### Calculated quasiparticle mass enhancement, maximum instantaneous d-shell moment, Sommerfeld coefficient and maximum lasting d-shell moment of crystals of two elements

The table below lists the quasiparticle mass enhancement, maximum instantaneous d-shell moment, Sommerfeld coefficient and maximum lasting d-shell moment of 12 crystals of two elements, calculated with PBEsol+DMFT in w2dynamics 1.1.5 on the bands of Quantum ESPRESSO 7.5. The structures were taken from an earlier relaxation with r2SCAN. The DMFT results are for the paramagnetic state at 600 K.

\begin{tabular}{lrrrr}
\hline
crystal & mass enhancement & max. instantaneous moment of a d shell (μB) & Sommerfeld coefficient γ (mJ/(K²·mol of atoms)) & max. lasting moment of a d shell (μB) \\
\hline
MoGe2 (I4/mmm) & 1.1 & 1.71 & 0.438 & 0.0 \\
NbSi (Cmcm) & 1.1 & 1.72 & 1.484 & 0.1 \\
Pd2Pt7 (P-31m) & 1.0 & 0.77 & 4.862 & 0.1 \\
CoW (P4/mmm) & 1.3 & 1.47 & 1.571 & 0.2 \\
CoGe2 (rutile) & 1.3 & 1.35 & 1.383 & 0.2 \\
VIr (Cmmm) & 1.3 & 1.84 & 2.332 & 0.3 \\
TiAl5 (R-3c) & 1.2 & 1.70 & 1.831 & 0.3 \\
TiAl5 (R32) & 1.2 & 1.70 & 2.093 & 0.4 \\
V3Al (Pm-3n) & 1.4 & 1.95 & 8.294 & 0.5 \\
HfCo (CsCl type) & 1.8 & 1.50 & 4.407 & 0.5 \\
CrIr (P4/mmm) & 1.5 & 2.13 & 3.091 & 0.6 \\
VO2 (I4\_1/amd) & 2.4 & 1.58 & 12.344 & 0.8 \\
\hline
\end{tabular}

The largest maximum lasting d-shell moment in the table belongs to VO2 (0.8 μB), the smallest to MoGe2 (0.0 μB). A crystal with a larger maximum lasting d-shell moment usually also has a larger quasiparticle mass enhancement, with some exceptions.

TiAl5 (R32) and CoW run against this tendency. TiAl5 (R32) has the larger maximum lasting d-shell moment of the two (0.4 μB and 0.2 μB), while its quasiparticle mass enhancement is smaller (1.2 and 1.3). The trend also fails for TiAl5 (R-3c) relative to CoGe2. Although the maximum lasting d-shell moment of TiAl5 (R-3c), at 0.3 μB, is larger than the 0.2 μB of CoGe2, the quasiparticle mass enhancement of TiAl5 (R-3c) is smaller, with 1.2 compared with 1.3.